Calculated maximum gap near the Fermi level and maximum shift of a host atom of lithium interstitials in crystals that contain oxygen

The following table holds the maximum gap near the Fermi level and maximum shift of a host atom of 9 lithium interstitials in crystals that contain oxygen. All values come from calculations with PBEsol in VASP.

```
crystal    crystal structure                             defect  max. gap near the Fermi level (eV)  max. shift of a host atom (Å)
MgGa2O4                  R3m  Li interstitial, cell of 29 atoms                                 2.5                            0.3
Sr2ZrHfO6               C2/m  Li interstitial, cell of 31 atoms                                 3.9                            0.4
ZrTi3O8                   Cm  Li interstitial, cell of 37 atoms                                 2.5                            0.1
YScTa2O8                  P2  Li interstitial, cell of 25 atoms                                 4.0                            0.1
Mg4ZnO5                 R-3m  Li interstitial, cell of 41 atoms                                 3.2                            0.3
YNbO4                   P2/c  Li interstitial, cell of 25 atoms                                 3.6                            0.1
WO3                ReO3 type  Li interstitial, cell of 33 atoms                                 0.7                            0.0
LiTaO3                   R3c  Li interstitial, cell of 41 atoms                                 3.5                            0.5
Li2WSnO6                  R3  Li interstitial, cell of 41 atoms                                 2.7                            0.5
```

The maximum gap near the Fermi level spans from 0.7 eV for the Li interstitial in WO3 to 4.0 eV for the Li interstitial in YScTa2O8. In this table the maximum gap near the Fermi level and the maximum shift of a host atom show no clear relation.